Table of formation energy, density and mean nearest-neighbour distance for a set of crystals of four elements

This report covers 7 crystals of four elements. Their formation energy, density and mean nearest-neighbour distance were obtained from PET-MAD-S 1.6 calculations carried out in UPET 0.3.1 and are given in the following table. Unlike the other columns, the mean atomic mass was not calculated but derived from the formula.

```
crystal	structure	formation energy (eV/atom)	density (g/cm³)	mean atomic mass (u)	mean nearest-neighbour distance (Å)
Mg2Sn2Te3S	Pmmm	-0.6552	5.30	87.6	2.944
In5Ag4AuSn2	Cm	0.0029	8.88	120.0	2.905
VW3Si6Ge2	Cm	-0.2190	9.35	76.4	2.585
AlGa7As5P3	Pm	-0.4884	4.67	61.4	2.399
Cd3Br2Cl2F2	Fmmm	-1.5152	3.92	67.3	2.376
YSc3Al2N6	Cm	-1.7705	4.40	30.1	2.043
YAlGaN3	Cm	-1.3471	4.92	37.9	1.965
```

In general, the higher the mean atomic mass, the larger the mean nearest-neighbour distance, with some exceptions. The comparison of In5Ag4AuSn2 with Mg2Sn2Te3S runs against this tendency. Although the mean atomic mass of In5Ag4AuSn2 is higher, at 120.0 u compared with 87.6 u, its mean nearest-neighbour distance of 2.905 Å is smaller than the 2.944 Å of Mg2Sn2Te3S. The values of mean nearest-neighbour distance are bounded by those of Mg2Sn2Te3S and YAlGaN3, at 2.944 Å and 1.965 Å respectively.